Maximum zone-centre phonon frequency without LO shift and density of crystals that contain silver, calculated values

Here are the calculated maximum zone-centre phonon frequency without LO shift and density for 16 crystals that contain silver, obtained with MACE-MPA-0 in MACE. The mean atomic mass is not an output of the calculations but is fixed by the formula.

| crystal | structure | max. phonon at Γ, no LO shift (cm⁻¹) | density (g/cm³) | mean atomic mass (u) |
|---|---|---|---|---|
| Ag2Pb | P6/mmm | 121.61 | 10.2 | 140.98 |
| Ag3Au3Sn2 | Amm2 | 125.02 | 12.2 | 143.99 |
| In3AgAu2Sn6 | Cm | 125.58 | 8.5 | 129.88 |
| Zn3Ag3GeSn | Pm | 146.94 | 8.1 | 88.89 |
| InNiAg | P3m1 | 165.69 | 9.4 | 93.79 |
| AlAgSn | I4mm | 169.03 | 6.8 | 84.52 |
| InNi2AgSb | P3m1 | 194.26 | 8.7 | 92.37 |
| TiCuAgRu | P4mm | 198.01 | 8.8 | 80.09 |
| Ag2Au4Pd3Sb3 | P3m1 | 204.27 | 10.1 | 140.68 |
| MnAg7As4 | P-42m | 221.99 | 7.2 | 92.48 |
| Rb3K3Ag2O2 | P4mm | 240.02 | 3.1 | 62.14 |
| Li2Ag2BrCl3 | Pmm2 | 251.58 | 4.1 | 51.98 |
| AlCu2Ag | R3m | 259.67 | 7.5 | 65.49 |
| TiAl2Ag | P4/mmm | 303.79 | 5.5 | 52.43 |
| AgGeBO4 | I-4 | 902.41 | 4.9 | 36.47 |
| NaTa2AgO6 | R3 | 908.59 | 7.9 | 58.88 |

The density ranges from 3.1 g/cm³ for Rb3K3Ag2O2 to 12.2 g/cm³ for Ag3Au3Sn2. In most cases, the crystal with the higher mean atomic mass also has the higher density. Compare MnAg7As4 with TiCuAgRu: mean atomic mass 92.48 u against 80.09 u, density 7.2 g/cm³ against 8.8 g/cm³. The mean atomic mass of MnAg7As4 is higher, and still its density is lower. The heavier atoms of MnAg7As4 are outweighed by the room they take up: 21.2 Å³ per atom, against 15.1 Å³ for TiCuAgRu. Because density is mean atomic mass divided by volume per atom, MnAg7As4 ends up the less dense crystal. The same kind of exception occurs for AlAgSn and NaTa2AgO6. Although AlAgSn has the higher mean atomic mass of the two (84.52 u against 58.88 u), its density is lower: 6.8 g/cm³ against 7.9 g/cm³. AlAgSn is less dense than NaTa2AgO6 because its volume per atom is larger, 20.8 Å³ against 12.4 Å³. This holds although its atoms are heavier, as density is mean atomic mass over volume per atom. The mean density is 10.3 g/cm³ for the 3 crystals that contain gold and 7.1 g/cm³ for the remainder.